## Volume per atom, formation energy and density of states near the Fermi level of crystals of space group Pmc2_1 that contain germanium

Below are the volume per atom, formation energy and density of states near the Fermi level of 10 crystals of space group Pmc2_1 that contain germanium. The calculations used r2SCAN as implemented in the unnamed plane-wave code.

| crystal | volume per atom (Å³) | formation energy (eV/atom) | DOS within 0.2 eV of the Fermi level (states/eV per atom) |
|---|---|---|---|
| Th2SiGe | 25.14 | -0.758 | 0.46 |
| Pt2SiGe | 15.78 | -0.565 | 0.22 |
| PdPtSiGe | 15.60 | -0.522 | 0.23 |
| Pd2SiGe | 15.46 | -0.455 | 0.24 |
| NiPdSiGe | 14.00 | -0.394 | 0.25 |
| NiPtGe2 | 14.85 | -0.367 | 0.29 |
| Ni2SiGe | 12.60 | -0.350 | 0.28 |
| NiIrGe2 | 14.48 | -0.309 | 0.29 |
| CoNiSiGe | 12.40 | -0.294 | 0.30 |
| CoNiGe2 | 13.08 | -0.187 | 0.27 |

Compared pair by pair, the crystal whose formation energy is higher usually has the smaller volume per atom. NiPtGe2 and NiPdSiGe run counter to this tendency. The formation energy of NiPtGe2 (-0.367 eV/atom) exceeds that of NiPdSiGe (-0.394 eV/atom), whereas the volume per atom of NiPtGe2 (14.85 Å³) is larger than that of NiPdSiGe (14.00 Å³). In the series Ni2SiGe 12.60 Å³, Pd2SiGe 15.46 Å³, Pt2SiGe 15.78 Å³, one element moves down its group and the volume per atom rises at each step. Of all entries, Th2SiGe has the largest volume per atom (25.14 Å³) and CoNiSiGe the smallest volume per atom (12.40 Å³). For the 6 entries that contain nickel, the mean volume per atom comes to 13.57 Å³. The other entries average 18.00 Å³.